For 8 crystals of the Cu3Au type that contain platinum, we report the shear modulus, lattice parameter a, density of states near the Fermi level and elastic constant C11 as obtained from calculations with PBE, run in GPAW 26.7.0.

```json
[
  {"crystal": "PtRu3", "shear modulus (GPa)": 187.6, "a (Å)": 3.84, "DOS within 0.2 eV of the Fermi level (states/eV per atom)": 1.06, "C11 (GPa)": 484.6},
  {"crystal": "PtW3", "shear modulus (GPa)": 122.0, "a (Å)": 3.99, "DOS within 0.2 eV of the Fermi level (states/eV per atom)": 0.77, "C11 (GPa)": 384.4},
  {"crystal": "AlPt3", "shear modulus (GPa)": 90.4, "a (Å)": 3.92, "DOS within 0.2 eV of the Fermi level (states/eV per atom)": 0.71, "C11 (GPa)": 311.7},
  {"crystal": "MnPt3", "shear modulus (GPa)": 88.6, "a (Å)": 3.93, "DOS within 0.2 eV of the Fermi level (states/eV per atom)": 0.83, "C11 (GPa)": 301.3},
  {"crystal": "GaPt3", "shear modulus (GPa)": 78.2, "a (Å)": 3.94, "DOS within 0.2 eV of the Fermi level (states/eV per atom)": 0.70, "C11 (GPa)": 295.1},
  {"crystal": "ScPt3", "shear modulus (GPa)": 92.0, "a (Å)": 4.00, "DOS within 0.2 eV of the Fermi level (states/eV per atom)": 0.71, "C11 (GPa)": 286.4},
  {"crystal": "Pt3Sn", "shear modulus (GPa)": 60.0, "a (Å)": 4.06, "DOS within 0.2 eV of the Fermi level (states/eV per atom)": 0.29, "C11 (GPa)": 263.1},
  {"crystal": "InPt3", "shear modulus (GPa)": 62.8, "a (Å)": 4.05, "DOS within 0.2 eV of the Fermi level (states/eV per atom)": 0.78, "C11 (GPa)": 252.4}
]
```

In general, the shear modulus follows the elastic constant C11: where the elastic constant C11 is higher, the shear modulus is usually higher too. An example that runs the other way is MnPt3, whose elastic constant C11 of 301.3 GPa is higher than the 286.4 GPa of ScPt3, while its shear modulus, 88.6 GPa, is lower than the 92.0 GPa found for ScPt3. The shear modulus ranges from 60.0 GPa for Pt3Sn up to 187.6 GPa for PtRu3.